A comparison of crystals of space group Fm-3m that contain oxygen by density of states near the Fermi level, band gap, lattice parameter a and formation energy

The table below lists the density of states near the Fermi level, band gap, lattice parameter a and formation energy of 9 crystals of space group Fm-3m that contain oxygen, all of which I calculated with PBEsol in the unnamed code.

\begin{tabular}{lrrrr}
\hline
crystal & DOS within 0.2 eV of the Fermi level (states/eV per atom) & band gap (eV) & a (Å) & formation energy (eV/atom) \\
\hline
LiOsSn2O6 & 0.29 & 0.00 & 7.7672 & -1.21 \\
LiOsPb2O6 & 0.30 & 0.00 & 7.8525 & -1.28 \\
KBaTi2O6 & 0.46 & 0.00 & 7.8881 & -2.78 \\
Ba2TaRuO6 & 0.35 & 0.00 & 8.0461 & -2.58 \\
Ba2TiTaO6 & 0.21 & 0.00 & 8.0503 & -3.16 \\
ZrRuPb2O6 & 0.30 & 0.00 & 8.0533 & -1.77 \\
Ba2HfTaO6 & 0.19 & 0.00 & 8.2249 & -3.20 \\
Ba2ZrTaO6 & 0.19 & 0.00 & 8.2506 & -3.19 \\
PaBa2SmO6 & 0.93 & 0.00 & 8.8242 & -3.22 \\
\hline
\end{tabular}

Of all the crystals in the table, PaBa2SmO6 has the largest lattice parameter a (8.8242 Å) and LiOsSn2O6 the smallest (7.7672 Å). The formation energy and the lattice parameter a mostly move in opposite directions: when the formation energy is higher, the lattice parameter a is usually smaller. I noticed at least one case that does not fit. With -1.77 eV/atom, the formation energy of ZrRuPb2O6 is higher than the -2.78 eV/atom of KBaTi2O6, but the lattice parameter a of ZrRuPb2O6 is larger, at 8.0533 Å against 7.8881 Å. If I only take the 6 crystals that contain barium, the mean lattice parameter a is 8.2140 Å. The other crystals give a mean of 7.8910 Å.